The table lists 9 crystals of space group Cmmm together with their mean nearest-neighbour distance, minimum optical phonon frequency, density and maximum zone-centre phonon frequency without LO shift. All values were calculated with PET-OMat-S in UPET 0.3.1.

```json
[
  {"crystal": "TiSnO4", "mean nearest-neighbour distance (Å)": 2.00, "min. optical phonon at Γ (cm⁻¹)": -145, "density (g/cm³)": 5.5, "max. phonon at Γ, no LO shift (cm⁻¹)": 734.88},
  {"crystal": "CuIr", "mean nearest-neighbour distance (Å)": 2.60, "min. optical phonon at Γ (cm⁻¹)": -69, "density (g/cm³)": 15.5, "max. phonon at Γ, no LO shift (cm⁻¹)": 230.93},
  {"crystal": "Na3BiO4", "mean nearest-neighbour distance (Å)": 2.25, "min. optical phonon at Γ (cm⁻¹)": 36, "density (g/cm³)": 5.2, "max. phonon at Γ, no LO shift (cm⁻¹)": 530.41},
  {"crystal": "YIr2ReSi2", "mean nearest-neighbour distance (Å)": 2.57, "min. optical phonon at Γ (cm⁻¹)": 46, "density (g/cm³)": 11.9, "max. phonon at Γ, no LO shift (cm⁻¹)": 456.56},
  {"crystal": "TaNbMo2", "mean nearest-neighbour distance (Å)": 2.77, "min. optical phonon at Γ (cm⁻¹)": 84, "density (g/cm³)": 11.4, "max. phonon at Γ, no LO shift (cm⁻¹)": 223.64},
  {"crystal": "InMoO4", "mean nearest-neighbour distance (Å)": 2.00, "min. optical phonon at Γ (cm⁻¹)": 101, "density (g/cm³)": 6.1, "max. phonon at Γ, no LO shift (cm⁻¹)": 736.30},
  {"crystal": "CdCo6Cu2Si3", "mean nearest-neighbour distance (Å)": 2.39, "min. optical phonon at Γ (cm⁻¹)": 119, "density (g/cm³)": 8.1, "max. phonon at Γ, no LO shift (cm⁻¹)": 404.32},
  {"crystal": "Al6Co2RhRu3", "mean nearest-neighbour distance (Å)": 2.54, "min. optical phonon at Γ (cm⁻¹)": 122, "density (g/cm³)": 7.3, "max. phonon at Γ, no LO shift (cm⁻¹)": 400.86},
  {"crystal": "NbMo", "mean nearest-neighbour distance (Å)": 2.79, "min. optical phonon at Γ (cm⁻¹)": 181, "density (g/cm³)": 9.3, "max. phonon at Γ, no LO shift (cm⁻¹)": 232.70}
]
```

CuIr has a mean nearest-neighbour distance of 2.60 Å and YIr2ReSi2 one of 2.57 Å, so the two are nearly equal in this respect. Their maximum zone-centre phonon frequency without LO shift tells a different story: 230.93 cm⁻¹ for CuIr, 456.56 cm⁻¹ for YIr2ReSi2. The mean nearest-neighbour distance and the maximum zone-centre phonon frequency without LO shift tend to move in opposite directions. A crystal with a larger mean nearest-neighbour distance usually has a lower maximum zone-centre phonon frequency without LO shift. The tendency does not hold everywhere. Take YIr2ReSi2 and CdCo6Cu2Si3. The mean nearest-neighbour distance of YIr2ReSi2 is 2.57 Å and that of CdCo6Cu2Si3 is 2.39 Å, so YIr2ReSi2 has the larger mean nearest-neighbour distance. Even so, the maximum zone-centre phonon frequency without LO shift of YIr2ReSi2 is higher than that of CdCo6Cu2Si3, 456.56 cm⁻¹ compared with 404.32 cm⁻¹. Read the negative entries with care. Each one marks an imaginary frequency, so the structure, as given, is not stable. Calculations of this kind do not show whether all of these crystals can be made. Some of them exist only on paper.